### Crystals that contain manganese: shear modulus, mean nearest-neighbour distance and Debye temperature

In this exercise we look at 10 crystals that contain manganese. For each one, the shear modulus, mean nearest-neighbour distance and Debye temperature were calculated with MACE-MPA-0, using MACE 0.3.16.

```
crystal     structure  shear modulus (GPa)  mean nearest-neighbour distance (Å)  elastic Debye temperature (K)
VMnSi4           C2/m                  120                                2.489                         703.61
MnCo3Ni3Pt      P-4m2                  102                                2.526                         450.15
Mn3GaCo4     I4_1/amd                   99                                2.485                         504.03
MnCo2Ni5         Cmmm                   99                                2.491                         501.03
MnFeCo2        P4/mmm                   94                                2.469                         497.75
HfMn        CsCl type                   77                                2.747                         330.07
MnFeNi3Pd3       P2/m                   75                                2.600                         395.44
ZrMnO3            R3c                   58                                2.096                         484.94
Mg2MnS3         I-4m2                   15                                2.449                         296.69
Mn2TeSe           R3m                   14                                2.616                         192.23
```

The Debye temperature ranges from 192.23 K for Mn2TeSe up to 703.61 K for VMnSi4. Comparing the columns, crystals with a higher shear modulus mostly have a higher Debye temperature as well.

A departure from this is found for MnCo3Ni3Pt and MnFeCo2. Although the shear modulus of MnCo3Ni3Pt is higher (102 GPa versus 94 GPa), its Debye temperature is lower (450.15 K versus 497.75 K). Likewise, compare HfMn with ZrMnO3. Although HfMn has the higher shear modulus of the two (77 GPa against 58 GPa), its Debye temperature is lower (330.07 K against 484.94 K).